For 9 point defects in crystals that contain nitrogen we have calculated the outward shift of the neighbours, defect formation energy and density of states near the Fermi level with r2SCAN, using the unnamed code, and the results are collected in the following table.

| crystal | crystal structure | defect | mean outward shift of neighbours (Å) | defect formation energy (eV) | DOS within 0.4 eV of the Fermi level (states/eV per atom) |
|---|---|---|---|---|---|
| Ta3Nb4VN8 | Cm | V-on-Nb antisite (site 4 of 4), cell of 32 atoms | -0.03 | 0.344 | 0.101 |
| Y8C3N | R-3m | N-on-C antisite, cell of 24 atoms | -0.01 | -2.339 | 0.695 |
| NbWCN | Pmm2 | C-on-N antisite, cell of 32 atoms | 0.00 | 1.251 | 0.145 |
| Sc8ZrN6 | R-3 | Zr-on-Sc antisite (3-fold site), cell of 30 atoms | 0.02 | 0.452 | 0.369 |
| Hf3CN2 | Immm | C vacancy, cell of 29 atoms | 0.07 | 2.482 | 0.260 |
| Zr3NbC2N2 | R-3m | Zr vacancy (next to 3 C and 3 N), cell of 31 atoms | 0.09 | 4.634 | 0.266 |
| Hf4CN2 | I-4m2 | Hf vacancy (5-fold site), cell of 34 atoms | 0.11 | 4.317 | 0.424 |
| Nb5C2N3 | Cm | Nb vacancy (site 5 of 5), cell of 29 atoms | 0.16 | 3.923 | 0.384 |
| Sc3GeN2 | P6_3/mmc | Sc vacancy (6-fold site), cell of 35 atoms | 0.16 | 4.570 | 0.172 |

On the whole, crystals with a larger outward shift of the neighbours also tend to have a higher defect formation energy, although the trend is not without exceptions. Looking closely, the Nb vacancy in Nb5C2N3 and the Zr vacancy in Zr3NbC2N2 do not fit the pattern. The outward shift of the neighbours is 0.16 Å for the Nb vacancy in Nb5C2N3 and 0.09 Å for the Zr vacancy in Zr3NbC2N2, while the defect formation energy is 3.923 eV for the Nb vacancy in Nb5C2N3 and 4.634 eV for the Zr vacancy in Zr3NbC2N2, so the defect formation energy of the Nb vacancy in Nb5C2N3 is lower.

Here the defects are neutral, and any atoms added or removed are exchanged with the pure elements when computing their energies.